# Values of formation energy and lattice parameter c for a set of crystals of space group Pm that contain germanium

Below are the formation energy and lattice parameter c of 10 crystals of space group Pm that contain germanium, all calculated with RPBE in SIESTA.

```
crystal      formation energy (eV/atom)  c (Å)
ZrHfSiGe                         −0.747  7.074
Pt4Si3Ge                         −0.570  6.115
Co2Pt2Si3Ge                      −0.494  6.108
ZrTaSiGe                         −0.472  6.855
ZrVSiGe                          −0.435  6.773
Co2Pd2Si3Ge                      −0.414  6.232
Ru4Si3Ge                         −0.412  6.479
Ni4Si3Ge                         −0.377  5.807
CoNiSiGe                         −0.288  5.956
Mg3In3SiGe                        0.041  6.891
```

For these crystals, the formation energy does not follow the lattice parameter c in any obvious way. Taking the 3 crystals that contain zirconium, the mean lattice parameter c is 6.901 Å, against 6.227 Å for the rest. In terms of lattice parameter c, the range runs from 5.807 Å for Ni4Si3Ge up to 7.074 Å for ZrHfSiGe. Although ZrTaSiGe and Mg3In3SiGe are nearly matched in lattice parameter c (6.855 Å and 6.891 Å), their formation energy is quite different, −0.472 eV/atom for ZrTaSiGe and 0.041 eV/atom for Mg3In3SiGe.

One caveat: calculations like these can't show that every crystal here can be made, and some exist only on paper.